## Data on formation energy and Fermi velocity for crystals that contain silver

The table lists formation energy and Fermi velocity for 12 crystals that contain silver, calculated with LDA in GPAW 26.7.0. The mean atomic mass is not a calculated result. It follows from the chemical formula.

```
crystal            formation energy (eV/atom)  mean Fermi velocity (×10⁵ m/s)  mean atomic mass (u)
InAgAu2 (P3m1)                         -0.012                            10.5                154.16
AlAgRhRu (F-43m)                       -0.043                             2.9                 84.71
ZnAg3 (C2/m)                           -0.035                            11.9                 97.25
Al2CuAg (P-6m2)                        -0.106                             8.2                 56.34
NbAg2Rh (P4/mmm)                        0.150                             3.5                102.89
SrCuAgSi (R3m)                         -0.249                             7.1                 71.78
AgMo (WC type)                          0.471                             5.9                101.91
MgZnAg2 (Heusler)                      -0.184                            13.5                 76.36
TiGa2Ag (P-6m2)                        -0.258                             3.8                 73.80
CdAg (Fd-3m)                           -0.047                            15.1                110.14
LiAg2Sn (Heusler)                      -0.263                            12.5                 85.35
LiAg3 (Cmmm)                           -0.125                            10.5                 82.64
```

Crystals with a higher formation energy tend to have a higher mean atomic mass. Against the trend, Al2CuAg, although its formation energy (-0.106 eV/atom) is higher than that of LiAg2Sn (-0.263 eV/atom), has a mean atomic mass of 56.34 u, which is lower than the 85.35 u of LiAg2Sn. Of all entries, AgMo has the highest formation energy, 0.471 eV/atom, and LiAg2Sn the lowest formation energy, -0.263 eV/atom.